We calculated the Fermi velocities of 11 crystals that contain zirconium with PBEsol as implemented in VASP 6.6.1, and the table that follows reports the values obtained. All calculations start from crystal structures that had been relaxed beforehand with PBE. Unlike the other columns, the mean atomic mass was not calculated but derived from the formula of each crystal.

| crystal | mean Fermi velocity (×10⁵ m/s) | mean atomic mass (u) |
|---|---|---|
| ZrVC2 (R-3m) | 3.88 | 41.55 |
| ZrMoN2 (P-6m2) | 4.59 | 53.80 |
| CaZrSi2 (Amm2) | 4.15 | 46.87 |
| ZrAl3 (I4/mmm) | 5.89 | 43.04 |
| ZrH2 (I4/mmm) | 4.17 | 31.08 |
| ZrCrRu2 (P4/mmm) | 2.30 | 86.34 |
| ZrMoN2 (P-3m1) | 3.50 | 53.80 |
| ZrTiGe2 (P-6m2) | 3.73 | 71.09 |
| ZrInFeAu (P4mm) | 3.60 | 114.71 |
| ZrTiN2 (P4/mmm) | 7.20 | 41.78 |
| ZrTiGe2 (Amm2) | 3.62 | 71.09 |

The Fermi velocity spans a range from 2.30 ×10⁵ m/s for ZrCrRu2 up to 7.20 ×10⁵ m/s for ZrTiN2. The Fermi velocity and the mean atomic mass broadly move in opposite directions, so that crystals whose Fermi velocity is higher usually have a lower mean atomic mass.

An exception to the trend appears when ZrMoN2 (P-6m2) is compared with ZrVC2. The Fermi velocity of ZrMoN2 (P-6m2), 4.59 ×10⁵ m/s, is higher than that of ZrVC2, 3.88 ×10⁵ m/s, and still its mean atomic mass is higher, 53.80 u against 41.55 u. The same kind of deviation also occurs for ZrAl3 relative to ZrH2, where a higher Fermi velocity (5.89 ×10⁵ m/s versus 4.17 ×10⁵ m/s) is accompanied by a mean atomic mass that is higher (43.04 u versus 31.08 u). If only the 3 crystals that contain nitrogen are considered, the average Fermi velocity is 5.10 ×10⁵ m/s, whereas the other crystals give an average of 3.92 ×10⁵ m/s.